## Calculated density of states near the Fermi level and net spin moment per atom of films that contain iron

Calculated density of states near the Fermi level and net spin moment per atom are given for 8 films that contain iron. The calculations used r2SCAN+rVV10 and were run in VASP. Structures were taken from a prior relaxation with PBE.

| crystal | crystal structure | film | DOS within 0.2 eV of the Fermi level (states/eV per atom) | net moment per atom (μB) |
|---|---|---|---|---|
| Fe4Co(001) | I4/mmm | 7.1 Å | 1.07 | 2.746 |
| Fe3Co(110) | Fm-3m | 4.0 Å | 0.77 | 2.603 |
| Fe3Co2Ni(010) | Cmmm | 11.7 Å | 0.77 | 2.243 |
| Fe3Ni2(001) | C2/m | 16.5 Å | 0.80 | 1.981 |
| Fe2As(100) | P4/nmm | 3.7 Å | 0.73 | 1.910 |
| FeGe(001) | P2_13 | 9.3 Å | 0.64 | 1.092 |
| MnFeNi4Si2(110) | – | 8 Å, Fe at the surface | 0.64 | 1.066 |
| FeCoB2(010) | Amm2 | 4.3 Å | 0.66 | 0.753 |

Crystals with a higher density of states near the Fermi level tend to have a larger net spin moment per atom as well, though not in every case. A counterexample is Fe3Ni2(001) against Fe3Co(110): its density of states near the Fermi level is higher (0.80 states/eV per atom against 0.77 states/eV per atom), but its net spin moment per atom of 1.981 μB is smaller than the 2.603 μB of Fe3Co(110).